## Table of mean nearest-neighbour distance, formation energy and density for crystals of space group P4/nmm

Here are 9 crystals of space group P4/nmm. The columns show mean nearest-neighbour distance, formation energy and density. These are calculated values. The method is SevenNet-l3i5, and the program is SevenNet. The mean atomic mass is not a calculated result. It follows from the formula.

```
crystal   mean atomic mass (u)  mean nearest-neighbour distance (Å)  formation energy (eV/atom)  density (g/cm³)
MgHF                        15                                 2.10                      -1.762             2.56
MnZnAs                      65                                 2.42                       0.010             6.70
YMnSi                       57                                 2.60                      -0.611             5.17
ZrCuSiAs                    64                                 2.61                      -0.613             6.54
ZrAgSiAs                    76                                 2.74                      -0.526             6.97
ZrAuSiAs                    98                                 2.76                      -0.504             9.01
LiAl2Cd2                    57                                 2.78                       0.033             4.30
Pb2SeS                     131                                 3.00                      -0.550             7.62
LaAgSb2                    123                                 3.06                      -0.759             7.56
```

The mean nearest-neighbour distance tends to follow the mean atomic mass. Crystals whose mean atomic mass is higher mostly have a mean nearest-neighbour distance that is larger. MnZnAs and LiAl2Cd2 break this trend. MnZnAs has the higher mean atomic mass of the two, 65 u against 57 u. Yet its mean nearest-neighbour distance is smaller: 2.42 Å against 2.78 Å. Here the mean nearest-neighbour distance grows steadily: ZrCuSiAs 2.61 Å, ZrAgSiAs 2.74 Å, ZrAuSiAs 2.76 Å. The only change is one element, going down its group. LaAgSb2 has the largest mean nearest-neighbour distance in the table, at 3.06 Å. MgHF has the smallest, at 2.10 Å.

Not all of these crystals may be possible to make. Calculations of this kind cannot tell. Some are known only on paper.